Computed band gaps for crystals of space group P-6m2

Calculations with HSEsol in VASP 6.6.1 yield the band gaps of the 9 crystals of space group P-6m2 in the table. Structural relaxation had been carried out separately, with PBE. The mean atomic mass is not a result of the calculations but follows from the formula.

```
crystal,band gap (eV),mean atomic mass (u)
ScAlBi2O6,2.234,59
Sc3GaN4,2.248,33
Mn2PI,0.000,67
ScGa3N4,1.974,39
Al2CO,2.756,20
Ni2PI,0.000,69
Zn2TeSe,0.000,84
Co2PI,0.000,69
Lu2ScAlO6,4.630,52
```

The band gap hardly separates ScAlBi2O6 from Sc3GaN4, at 2.234 eV and 2.248 eV, while the mean atomic mass does, at 59 u and 33 u. Where the band gap is larger, the mean atomic mass is mostly lower. An exception is Lu2ScAlO6: its band gap is larger than that of Sc3GaN4 (4.630 eV against 2.248 eV), yet its mean atomic mass is higher (52 u against 33 u). Among the crystals, 3 contain oxygen. Their mean band gap is 3.207 eV, that of the others 0.704 eV.